Results for crystals of the CsCl type that contain platinum: maximum zone-centre phonon frequency without LO shift and lattice parameter a

For 10 crystals of the CsCl type that contain platinum, the maximum zone-centre phonon frequency without LO shift and lattice parameter a were calculated with PBEsol, using VASP, and are summarised in the table.

| crystal | max. phonon at Γ, no LO shift (cm⁻¹) | a (Å) |
|---|---|---|
| TaPt | 35.00 | 3.211 |
| HfPt | 107.06 | 3.287 |
| TiPt | 149.79 | 3.140 |
| FePt | 170.17 | 3.011 |
| ZnPt | 189.55 | 3.035 |
| MnPt | 204.75 | 3.077 |
| CoPt | 208.19 | 2.967 |
| NiPt | 219.05 | 2.942 |
| AlPt | 225.35 | 3.060 |
| LiPt | 457.03 | 2.908 |

At the ends of the range of the lattice parameter a stand HfPt (3.287 Å) and LiPt (2.908 Å). The lattice parameter a and the maximum zone-centre phonon frequency without LO shift tend to move in opposite directions, a larger lattice parameter a usually being accompanied by a lower maximum zone-centre phonon frequency without LO shift. The tendency does not hold for MnPt compared with FePt. With lattice parameter a values of 3.077 Å and 3.011 Å, their maximum zone-centre phonon frequencies without LO shift are 204.75 cm⁻¹ and 170.17 cm⁻¹, so the maximum zone-centre phonon frequency without LO shift of MnPt is higher.